Point defects in crystals that contain aluminium: calculated defect formation energy and density of states near the Fermi level

This table gathers calculated values of defect formation energy and density of states near the Fermi level for 6 point defects in crystals that contain aluminium. The calculations used PBE and were run in CP2K.

```
crystal	crystal structure	defect	defect formation energy (eV)	DOS within 0.4 eV of the Fermi level (states/eV per atom)
AlWBi	I4mm	Al vacancy, cell of 26 atoms	0.809	0.462
ZrHfAl4C5	R3m	C vacancy (site 4 of 5), cell of 32 atoms	0.519	0.081
Hf4Al2CN	P-3m1	Al vacancy, cell of 31 atoms	3.172	0.416
AlPtMo6	Pm-3	Al vacancy, cell of 31 atoms	3.674	0.796
TaNbAl6	C2/m	Ta-on-Al antisite (next to 8 Al, 3 Nb and 1 Ta), cell of 24 atoms	1.789	0.319
Al10WMo	P312	W-on-Al antisite (site 3 of 5), cell of 36 atoms	1.161	0.257
```

The defect formation energy and the density of states near the Fermi level broadly rise together: where the defect formation energy is higher, the density of states near the Fermi level is mostly higher. An exception appears for the Ta-on-Al antisite in TaNbAl6 and the Al vacancy in AlWBi, where the Ta-on-Al antisite in TaNbAl6 has the higher defect formation energy (1.789 eV against 0.809 eV) but a lower density of states near the Fermi level (0.319 states/eV per atom against 0.462 states/eV per atom). The density of states near the Fermi level is highest for the Al vacancy in AlPtMo6 (0.796 states/eV per atom) and lowest for the C vacancy in ZrHfAl4C5 (0.081 states/eV per atom).

Defect energies are for neutral defects, with atoms exchanged with the pure elements.